# Computed outward shift of the neighbours, maximum shift of a host atom and defect formation energy for a set of point defects in crystals that contain aluminium

In the table, 11 point defects in crystals that contain aluminium are listed together with their outward shift of the neighbours, maximum shift of a host atom and defect formation energy, obtained from MACE-MPA-0 calculations performed in MACE.

```
crystal      crystal structure                                             defect  mean outward shift of neighbours (Å)  max. shift of a host atom (Å)  defect formation energy (eV)
Al                         fcc                       Al vacancy, cell of 35 atoms                                -0.039                          0.044                           0.7
GaAlAs2                     Cm  As-on-Ga antisite (site 3 of 3), cell of 36 atoms                                 0.045                          0.056                           1.4
Sc3AlN4                   C2/m                Sc-on-Al antisite, cell of 32 atoms                                 0.063                          0.076                          -1.7
Al5Ag2                    R-3m         Al vacancy (site 1 of 3), cell of 27 atoms                                -0.027                          0.079                           0.7
AlGaO3                      Cm  Ga-on-Al antisite (6-fold site), cell of 30 atoms                                 0.063                          0.085                           2.9
TiAlIr2                 P4/mmm                       Ir vacancy, cell of 31 atoms                                -0.043                          0.111                           2.1
Al8Sb3As2P3               P3m1   Al-on-P antisite (site 3 of 3), cell of 48 atoms                                 0.136                          0.163                           2.6
Al2O3                     C2/m         Al vacancy (4-fold site), cell of 29 atoms                                 0.122                          0.183                           4.4
AlGa5As2N4                P3m1   As-on-N antisite (site 3 of 4), cell of 36 atoms                                 0.320                          0.350                           1.8
AlInAs2                    R3m                       In vacancy, cell of 27 atoms                                -0.346                          0.413                           2.1
Al4Bi2O9                  Pbam          O vacancy (site 3 of 4), cell of 29 atoms                                -0.045                          0.474                           5.3
```

A broad positive relation between defect formation energy and maximum shift of a host atom is observed: a higher defect formation energy mostly goes with a larger maximum shift of a host atom. This does not hold for the Ga-on-Al antisite in AlGaO3 compared with the As-on-N antisite in AlGa5As2N4. With a higher defect formation energy, 2.9 eV versus 1.8 eV, the Ga-on-Al antisite in AlGaO3 nonetheless has a smaller maximum shift of a host atom, 0.085 Å versus 0.350 Å. A mean defect formation energy of 4.2 eV is obtained for the 3 crystals that contain oxygen, compared with 1.2 eV for the others. Neutral defects are considered, with energies referred to the pure elements as the source and sink of atoms.